Computed values of densities of states near the Fermi level for crystals of space group Pm

The table lists the densities of states near the Fermi level of 8 crystals of space group Pm, as calculated with PBEsol in CP2K. The geometries used here had been relaxed with r2SCAN. The mean atomic mass given in the table is derived from the formula, not from the calculations.

| crystal | mean atomic mass (u) | DOS within 0.2 eV of the Fermi level (states/eV per atom) |
|---|---|---|
| NbPt2Mo | 145 | 0.9 |
| ZrHf2NiSi4 | 77 | 0.5 |
| HfNiIr2Si4 | 92 | 0.5 |
| Hf2NbNiSi4 | 78 | 0.5 |
| Ni2Pd2SiGe3 | 72 | 0.4 |
| Ni4SiGe3 | 60 | 0.3 |
| CoNi2PtSi4 | 60 | 0.3 |
| Co2NiPtSi4 | 60 | 0.2 |

The density of states near the Fermi level is mostly higher where the mean atomic mass is higher. Among the crystals listed, NbPt2Mo has the highest density of states near the Fermi level, at 0.9 states/eV per atom, and Co2NiPtSi4 the lowest, at 0.2 states/eV per atom.